# Calculated volume per atom and density for crystals of three elements

The following table gives volume per atom and density for 12 crystals of three elements, as calculated by CP2K 2026.2 at the revPBE+D3(BJ) level. The mean atomic mass listed for each crystal follows directly from its formula.

| crystal | volume per atom (Å³) | density (g/cm³) | mean atomic mass (u) |
|---|---|---|---|
| SiGeO4 (Cmmm) | 8.699 | 5.240 | 27.45 |
| LaAlO3 (cubic perovskite) | 10.799 | 6.577 | 42.78 |
| Sn2CO2 (I-4m2) | 14.589 | 6.406 | 56.29 |
| CuIO4 (I-42m) | 14.637 | 4.811 | 42.41 |
| CuSnO2 (P4mm) | 14.761 | 6.026 | 53.56 |
| AuIO4 (I-42m) | 16.811 | 6.385 | 64.64 |
| GaAlP2 (R3m) | 19.814 | 3.324 | 39.66 |
| Al2SbP (R3m) | 23.816 | 3.603 | 51.67 |
| CsLiCl2 (P4/nmm) | 28.874 | 3.030 | 52.69 |
| BiTeCl (P6_3mc) | 31.553 | 6.526 | 124.01 |
| SrCaTe2 (P4/mmm) | 33.184 | 4.790 | 95.72 |
| Ba2PCl (R-3m) | 34.863 | 4.061 | 85.27 |

Among the crystals listed, volume per atom is largest for Ba2PCl and smallest for SiGeO4, with 34.863 Å³ and 8.699 Å³ respectively. Volume per atom and mean atomic mass tend to rise together across the table. GaAlP2 and Sn2CO2 do not follow this tendency. The volume per atom of GaAlP2 is larger (19.814 Å³ vs. 14.589 Å³), yet its mean atomic mass is lower than that of Sn2CO2 (39.66 u vs. 56.29 u). Crystals that contain oxygen (6 entries) have a mean volume per atom of 13.383 Å³, the others one of 28.684 Å³.